The effective electron mass and minimum direct gap of crystals that contain oxygen

For 17 crystals that contain oxygen we tabulate the effective electron mass and minimum direct gap. These are computed results, obtained with PBEsol using CP2K. We take the structures as relaxed with LDA, a separate method from the one behind the tabulated values. The column of mean atomic masses needs no calculation, since it comes straight from the formula.

| crystal | structure | electron mass (mₑ) | minimum direct gap (eV) | mean atomic mass (u) |
|---|---|---|---|---|
| HfTiMn2O6 | R3 | 1.53 | 0.94 | 43.22 |
| ZrSiGe2O6 | P4/mmm | 0.21 | 1.19 | 36.06 |
| ZrWO5 | I4mm | 0.42 | 1.32 | 50.72 |
| ZrGeO4 | Pmmn | 0.28 | 1.35 | 37.98 |
| ZrTiGe2O6 | P4/mmm | 0.25 | 1.46 | 38.03 |
| HfWO5 | I4mm | 0.43 | 1.48 | 63.19 |
| ScZnInO4 | R3m | 0.26 | 1.82 | 41.31 |
| ScVPb2O6 | Amm2 | 1.41 | 1.96 | 60.63 |
| AlInO3 | C2/m | 0.26 | 2.17 | 37.96 |
| VInPb2O6 | Amm2 | 1.22 | 2.32 | 67.62 |
| Ba2HfTiO6 | P4/mmm | 0.58 | 2.44 | 59.70 |
| Ta3NbO10 | Pm | 0.54 | 2.69 | 56.84 |
| Sr3ZrHfTiO9 | Amm2 | 0.63 | 2.95 | 48.30 |
| Ba2TiSnO6 | P4/mmm | 0.38 | 2.99 | 53.72 |
| AlGaO3 | C2/m | 0.32 | 3.31 | 28.94 |
| Sc2AlGaO6 | P-6m2 | 0.58 | 3.49 | 28.26 |
| SiGeO4 | P2_1 | 0.54 | 4.22 | 27.45 |

The effective electron mass and the minimum direct gap show no obvious connection across these crystals. For the minimum direct gap, the extremes are SiGeO4 (4.22 eV) and HfTiMn2O6 (0.94 eV), the former being the largest and the latter the smallest.